## Calculated bulk modulus and formation energy of crystals that contain oxygen

For 13 crystals that contain oxygen, bulk modulus and formation energy were computed with SevenNet 0.13.0 at the SevenNet-0 level and are collected below.

| crystal | structure | bulk modulus (GPa) | formation energy (eV/atom) |
|---|---|---|---|
| SrHfO3 | cubic perovskite | 167.8 | -3.3993 |
| LaAlO3 | Imma | 176.0 | -3.3442 |
| GdY3Ti4O12 | Pm | 165.6 | -3.2484 |
| YTaO4 | P2_1 | 158.4 | -3.2063 |
| AlInO3 | Imma | 177.1 | -2.2231 |
| ScAlAg2O4 | P-3m1 | 129.5 | -2.0979 |
| Sr2RuSnO6 | P4/mmm | 143.3 | -1.9810 |
| AlGaIn2Cd2O8 | C2/m | 141.4 | -1.7499 |
| Ca8BiSb3O2 | Amm2 | 44.5 | -1.6174 |
| MgZn4CdO6 | R3 | 121.8 | -1.5864 |
| AlInCu2Sn2O8 | C2/m | 127.5 | -1.4265 |
| BaRu2SnO6 | Imm2 | 111.3 | -1.3976 |
| Au2ClO3 | R-3m | 65.1 | 0.0172 |

We find the lowest bulk modulus for Ca8BiSb3O2, 44.5 GPa, and the highest for AlInO3, 177.1 GPa. Crystals with a higher bulk modulus tend to have a lower formation energy. An exception is AlInO3, whose bulk modulus of 177.1 GPa exceeds that of SrHfO3 (167.8 GPa), yet whose formation energy (-2.2231 eV/atom) is higher than that of SrHfO3 (-3.3993 eV/atom).